This page collects the calculated band gaps of 7 crystals of space group P4/nbm, obtained with r2SCAN in the unnamed plane-wave code. All crystal structures had been relaxed with another method, PBEsol, before these runs. The mean atomic mass column is derived from the formula, not computed.

| crystal | band gap (eV) | mean atomic mass (u) |
|---|---|---|
| LaScAl2O6 | 3.3 | 33.4 |
| LaTiAl2O6 | 0.8 | 33.7 |
| SrCaRu2O6 | 0.0 | 42.6 |
| LaLuAl2O6 | 4.0 | 46.4 |
| LaAl2BiO6 | 3.4 | 49.8 |
| BiVO4 | 1.6 | 54.0 |
| CsErSe4 | 0.0 | 102.7 |

Across these crystals, band gap and mean atomic mass do not follow each other in any clear way. The band gap averages 2.9 eV among the 4 crystals that contain lanthanum and 0.5 eV among the rest.